We calculate the density of states near the Fermi level, distance to the site's neighbours and change in volume per atom of 8 point defects in crystals that contain nitrogen with PBE in Quantum ESPRESSO 7.5, and the following table reports the results.

```
crystal	crystal structure	defect	DOS within 0.4 eV of the Fermi level (states/eV per atom)	mean distance to neighbours (Å)	change in volume (%)
HfTi3N4	P4/mmm	6.25% C	0.403	2.114	0.32
HfWN2	P-6m2	11.1% Nb	0.148	2.196	0.28
ZrTi2N3	P-3m1	Mo-doped, cell of 24 atoms	0.398	2.199	0.31
Zr2HfTiN4	R3m	25% Ta	0.372	2.202	-1.60
NbMoCN	P6_3mc	B-doped, cell of 32 atoms	0.310	2.247	0.66
NbWCN	P3m1	Hf-doped, cell of 36 atoms	0.313	2.249	0.86
Zr2CN	R-3m	25% B	0.257	2.349	1.45
Zr2HfN3	P-3m1	25% Na	0.277	2.591	2.25
```

Zr2HfN3 with 25% Na shows the largest change in volume per atom in the table (2.25 %), while Zr2HfTiN4 with 25% Ta shows the smallest (−1.60 %). The change in volume per atom and the distance to the site's neighbours largely move together: where the change in volume per atom is larger, the distance to the site's neighbours is usually larger too. One exception concerns HfTi3N4 with 6.25% C and Zr2HfTiN4 with 25% Ta: HfTi3N4 with 6.25% C has the larger change in volume per atom, 0.32 % compared with −1.60 %, but its distance to the site's neighbours, 2.114 Å, is smaller than the 2.202 Å of Zr2HfTiN4 with 25% Ta. Averaged over the 3 crystals that contain titanium, the change in volume per atom is −0.32 %. For the rest of the table it is 1.10 %.